The table lists the band gap, formation energy and density of 6 crystals of space group I4_1md, calculated with mBEEF in VASP.

\begin{tabular}{lrrr}
\hline
crystal & band gap (eV) & formation energy (eV/atom) & density (g/cm³) \\
\hline
TaP & 0.00 & -0.8820 & 11.471 \\
RuWO4 & 0.31 & -1.7499 & 8.843 \\
IrWO4 & 0.00 & -1.3600 & 11.026 \\
HfWO4 & 0.00 & -2.7226 & 10.053 \\
Ga2TeSe2 & 2.27 & -0.5505 & 4.689 \\
Ga2TeS2 & 2.62 & -0.6477 & 4.072 \\
\hline
\end{tabular}

The band gap and the density tend to move in opposite directions across the table. Among the 3 crystals that contain oxygen, the band gap averages 0.10 eV. Among the remaining crystals it averages 1.63 eV.